Crystals of space group C222 that contain platinum: shear modulus, lattice parameter b and lattice parameter a

The numbers below are calculated, not measured: shear modulus, lattice parameter b and lattice parameter a for 8 crystals of space group C222 that contain platinum, obtained with MACE-MPA-0 in MACE.

```
crystal        shear modulus (GPa)   b (Å)  a (Å)
Al8CoCu2Pt                      46   8.446  5.031
Al8Cu2PtIr                      52   8.532  5.104
Al8Cu2PtRh                      49   8.513  5.109
Al8Cu2PtRu                      52   8.515  5.116
Nb2Co2NiPtSi4                   86   9.903  5.163
Al8CuPtIr2                      54   8.426  5.307
Ta4Al11Pt                       99   8.568  5.361
Zr2Ni2PtRuSi4                   77  10.108  5.403
```

If you sort by lattice parameter a, Zr2Ni2PtRuSi4 comes out on top with 5.403 Å and Al8CoCu2Pt at the bottom with 5.031 Å. As a rough rule, crystals with a larger lattice parameter a here also tend to have a higher shear modulus, though not in every case. Al8Cu2PtRh and Al8Cu2PtIr go against the trend. The lattice parameter a is larger for Al8Cu2PtRh (5.109 Å versus 5.104 Å), but the shear modulus of Al8Cu2PtRh (49 GPa) is lower than that of Al8Cu2PtIr (52 GPa). Splitting the table helps here: 5 crystals contain copper, with a mean lattice parameter a of 5.133 Å, while the others average 5.309 Å. Keep in mind that calculations like these do not tell you whether all of these crystals can be made. Some of them exist only on paper.